Volume per atom, density and density of states near the Fermi level of crystals of space group P3m1

The table below lists the volume per atom, density and density of states near the Fermi level of 9 crystals of space group P3m1, calculated with r2SCAN+rVV10 in VASP. We should keep in mind that such calculations say nothing about whether every one of these crystals can be made. Some of them are known only on paper.

| crystal | volume per atom (Å³) | density (g/cm³) | DOS within 0.2 eV of the Fermi level (states/eV per atom) |
|---|---|---|---|
| GeC | 12.7 | 5.536 | 0.182 |
| AlAgSb2Te5 | 28.8 | 6.501 | 0.187 |
| WPbSe2S2 | 22.7 | 7.465 | 0.334 |
| Sn2Se3S | 24.4 | 5.754 | 0.347 |
| TaWMo | 16.4 | 15.576 | 0.441 |
| TiTeO | 18.5 | 5.720 | 0.466 |
| NbWTeSe3 | 22.7 | 7.804 | 0.533 |
| NbSnSeS3 | 21.7 | 4.927 | 0.536 |
| TaReTeS3 | 19.9 | 8.227 | 0.731 |

The volume per atom is largest for AlAgSb2Te5, where it reaches 28.8 Å³, and smallest for GeC, where it comes to 12.7 Å³. In this table, the density of states near the Fermi level and the volume per atom show no clear relation to each other.